Volume per atom and density of crystals of space group Pmm2 that contain tin

Using UPET at the PET-OMAD-S level, we obtained the volume per atom and density of 11 crystals of space group Pmm2 that contain tin, as listed below.

\begin{tabular}{lrr}
\hline
crystal & volume per atom (Å³) & density (g/cm³) \\
\hline
Cu6SiSn & 12.7 & 8.6 \\
AlCu6Sn & 12.9 & 8.5 \\
Ni3Cu3Sn2 & 13.0 & 9.6 \\
ZrSn2Pb3O9 & 13.9 & 8.7 \\
Ag5PdSn2 & 17.6 & 10.4 \\
ZrMoSnC & 18.8 & 7.0 \\
In3Ag3Sn2 & 22.3 & 8.4 \\
In3Ag3SnSb & 22.8 & 8.3 \\
HgSnTeS & 27.1 & 7.4 \\
SiGeSnPb & 29.1 & 6.1 \\
SiSn2Pb & 32.1 & 6.1 \\
\hline
\end{tabular}

Across the table, density and volume per atom broadly move in opposite directions. Exceptions do occur. Ag5PdSn2 has a higher density than Cu6SiSn (10.4 g/cm³ against 8.6 g/cm³), yet its volume per atom is larger (17.6 Å³ against 12.7 Å³). The higher density of Ag5PdSn2 compared with Cu6SiSn, despite its larger volume per atom, follows from its mean atomic mass of 110 u against 66 u. As density equals mean atomic mass over volume per atom, the heavier atoms account for the difference. Although their densities are almost equal, 8.5 g/cm³ for AlCu6Sn and 8.4 g/cm³ for In3Ag3Sn2, the volumes per atom differ markedly: 12.9 Å³ against 22.3 Å³. A mean density of 6.9 g/cm³ is found for the 3 crystals that contain silicon, and one of 8.5 g/cm³ for all others.